Formation energy and mean nearest-neighbour distance of crystals that contain mercury, calculated values

Using SevenNet-0 in SevenNet 0.13.0, we calculated the formation energy and mean nearest-neighbour distance of 11 crystals that contain mercury, which the table below summarizes.

\begin{tabular}{lrrr}
\hline
crystal & structure & formation energy (eV/atom) & mean nearest-neighbour distance (Å) \\
\hline
NiHgPb4 & I422 & 0.12 & 3.02 \\
Hg4TeSeS2 & Pmmm & 0.02 & 2.85 \\
Hg4Se3S & P-43m & -0.19 & 2.65 \\
CdHg5Se6 & P1 & -0.23 & 2.55 \\
Cu2HgSnSe4 & I-42m & -0.29 & 2.50 \\
Cu2HgGeS4 & I-42m & -0.29 & 2.33 \\
CdHgS2 & Pmn2\_1 & -0.38 & 2.58 \\
ZnCd2HgO4 & P3m1 & -0.90 & 2.15 \\
Cs2HgPdI3Cl3 & Fmm2 & -1.08 & 2.77 \\
Hg2SnF6 & P-31m & -1.65 & 2.35 \\
Hg2SnF6 & P-62m & -1.74 & 2.16 \\
\hline
\end{tabular}

Of the crystals in the table, NiHgPb4 has the highest formation energy (0.12 eV/atom) and Hg2SnF6 (P-62m) the lowest formation energy (-1.74 eV/atom). Crystals with a larger mean nearest-neighbour distance tend to have a higher formation energy as well. Cs2HgPdI3Cl3 departs from this trend. Its mean nearest-neighbour distance is larger than that of Cu2HgSnSe4 (2.77 Å against 2.50 Å), yet its formation energy is lower (-1.08 eV/atom against -0.29 eV/atom). The comparison of Hg2SnF6 (P-31m) with ZnCd2HgO4 gives another counterexample. Of the two, Hg2SnF6 (P-31m) has the larger mean nearest-neighbour distance, 2.35 Å against 2.15 Å. Its formation energy, however, is lower than that of ZnCd2HgO4, -1.65 eV/atom against -0.90 eV/atom. Separating the 3 crystals that contain tin from the rest gives a mean formation energy of -1.23 eV/atom for this group and -0.37 eV/atom for the remainder. Although their mean nearest-neighbour distance is almost equal, at 2.33 Å for Cu2HgGeS4 and 2.35 Å for Hg2SnF6 (P-31m), the two differ clearly in formation energy: -0.29 eV/atom against -1.65 eV/atom.